For 13 crystals of space group P4/nmm, the mean nearest-neighbour distance and density were calculated with PET-OMAD-S using UPET, and the results are collected in the following table. While the other quantities were calculated, the mean atomic mass is obtained simply from the formula.

| crystal | mean atomic mass (u) | mean nearest-neighbour distance (Å) | density (g/cm³) |
|---|---|---|---|
| PdIrGe | 123.8 | 2.41 | 13.4 |
| LaAgPb2 | 165.3 | 3.14 | 10.3 |
| NiAg2Sn | 98.3 | 2.70 | 10.1 |
| HfSnSe | 125.4 | 2.78 | 9.9 |
| LaRh2As2 | 98.9 | 2.62 | 9.0 |
| Be2Ge2Pb | 74.1 | 2.54 | 7.4 |
| TaNbAl6 | 54.5 | 2.71 | 5.8 |
| WMoO6 | 47.0 | 1.82 | 5.6 |
| NaCuTe | 71.4 | 2.83 | 5.4 |
| BaBrF | 78.7 | 2.89 | 5.3 |
| MoO3 | 36.0 | 1.80 | 4.2 |
| TiAl | 37.4 | 2.79 | 3.8 |
| KLiTe | 57.9 | 3.06 | 3.3 |

As a rule, though not without exceptions, the crystals whose density is higher are also those whose mean atomic mass is higher. Not every pair follows this rule. With 5.8 g/cm³ against 5.3 g/cm³, TaNbAl6 has a higher density than BaBrF, but its mean atomic mass is lower: 54.5 u compared with 78.7 u. The atoms of BaBrF occupy more room than those of TaNbAl6, at 24.648 Å³ against 15.617 Å³ per atom. This is why BaBrF is less dense even though its atoms are heavier.